This table collects the band gap and formation energy of 8 crystals of 5 elements. The values come from PBE calculations carried out in GPAW. Mean atomic mass is determined by the formula and was not calculated.

| crystal | band gap (eV) | formation energy (eV/atom) | mean atomic mass (u) |
|---|---|---|---|
| SrZrTiPbO6 (Pm) | 2.7 | -2.78 | 53 |
| LaTiAlSnO6 (F-43m) | 2.0 | -2.70 | 43 |
| BaZrSnPbO6 (P4mm) | 2.2 | -2.32 | 65 |
| BaSrMnCoO5 (Pmmm) | 0.0 | -1.96 | 47 |
| Cd4SiGeSn2O12 (R-3) | 0.9 | -1.46 | 49 |
| Ba2Pd4SbAsP2 (I4mm) | 0.0 | -0.75 | 96 |
| AlGa2InSb2As2 (Cm) | 0.0 | -0.23 | 84 |
| Cu2AgAu2PdSn2 (Pm) | 0.0 | -0.12 | 122 |

The band gap and the formation energy broadly move in opposite directions across the table. Compare BaZrSnPbO6 and LaTiAlSnO6. The band gap is larger for BaZrSnPbO6 (2.2 eV) than for LaTiAlSnO6 (2.0 eV), while the formation energy is higher for BaZrSnPbO6 (-2.32 eV/atom) than for LaTiAlSnO6 (-2.70 eV/atom). Crystals that contain oxygen, 5 in number, show a mean band gap of 1.6 eV, while the others show 0.0 eV.